We calculated the ionisation energy, band gap, mean nearest-neighbour distance and surface energy of 6 films that contain selenium. The method was PBE. The calculations ran in Quantum ESPRESSO.

```json
[
  {"crystal": "NaBiSeS(11-20)", "crystal structure": "R3m", "film": "4.1 Å", "ionisation energy (eV)": 4.906, "band gap (eV)": 2.134, "mean nearest-neighbour distance (Å)": 2.63, "surface energy (J/m²)": 0.233},
  {"crystal": "Bi2SeO2(101)", "crystal structure": "I4/mmm", "film": "7.5 Å", "ionisation energy (eV)": 4.745, "band gap (eV)": 1.708, "mean nearest-neighbour distance (Å)": 2.33, "surface energy (J/m²)": 0.333},
  {"crystal": "CdSe(110)", "crystal structure": "zinc blende", "film": "6.6 Å", "ionisation energy (eV)": 5.642, "band gap (eV)": 1.434, "mean nearest-neighbour distance (Å)": 2.63, "surface energy (J/m²)": 0.293},
  {"crystal": "Cd3Se2S(100)", "crystal structure": "I-4m2", "film": "8.6 Å", "ionisation energy (eV)": 5.789, "band gap (eV)": 1.402, "mean nearest-neighbour distance (Å)": 2.57, "surface energy (J/m²)": 0.287},
  {"crystal": "Cd4Te3Se(11-20)", "crystal structure": "R3m", "film": "9.2 Å", "ionisation energy (eV)": 5.399, "band gap (eV)": 1.308, "mean nearest-neighbour distance (Å)": 2.75, "surface energy (J/m²)": 0.190},
  {"crystal": "KIn2AgSe2(11-20)", "crystal structure": "P-3m1", "film": "8.1 Å", "ionisation energy (eV)": 3.915, "band gap (eV)": 0.563, "mean nearest-neighbour distance (Å)": 2.79, "surface energy (J/m²)": 0.151}
]
```

- The band gap ranges from 0.563 eV for KIn2AgSe2(11-20) to 2.134 eV for NaBiSeS(11-20).
- Compare the band gap with the mean nearest-neighbour distance. Where the band gap is larger, the mean nearest-neighbour distance tends to be smaller.
- Not every pair follows the trend. For NaBiSeS(11-20), the band gap is 2.134 eV and the mean nearest-neighbour distance is 2.63 Å. For Cd3Se2S(100), they are 1.402 eV and 2.57 Å. So NaBiSeS(11-20) has the larger band gap but the larger mean nearest-neighbour distance.